Here we compare 10 crystals that contain tellurium in terms of their density and volume per atom. The values were computed with optB88-vdW, using SIESTA. It should be kept in mind that the mean atomic mass follows from the formula alone and is not a computed result.

```
crystal        structure  mean atomic mass (u)  density (g/cm³)  volume per atom (Å³)
MoTeS                R3m                    85             6.45                 21.93
Li2Te       antifluorite                    47             3.33                 23.54
PtTeSe              P3m1                   134             9.26                 24.01
Zn6Te2Se3S          P3m1                    76             5.16                 24.57
Cd7HgTe2S6          P3m1                    90             5.22                 28.52
HgTe           NiAs type                   164             9.28                 29.35
Au2PTe3I2             Pm                   133             7.42                 29.70
MnBiTe3             C2/m                   129             6.93                 31.00
GeBi2Te4            R-3m                   143             6.97                 34.05
PbTe           rock salt                   167             7.77                 35.78
```

The volume per atom is largest for PbTe (35.78 Å³) and smallest for MoTeS (21.93 Å³). Crystals with a higher mean atomic mass mostly show a larger volume per atom too, even if a few do not follow this pattern.

The tendency breaks down for PtTeSe and Cd7HgTe2S6: PtTeSe has the higher mean atomic mass of the two (134 u against 90 u), yet its volume per atom (24.01 Å³) is smaller than that of Cd7HgTe2S6 (28.52 Å³). HgTe and PbTe have almost equal mean atomic mass, 164 u and 167 u, yet their volume per atom is quite different: 29.35 Å³ for the first and 35.78 Å³ for the second. A word of caution is in order. Such calculations do not establish that all of these crystals can be made, and some exist only on paper.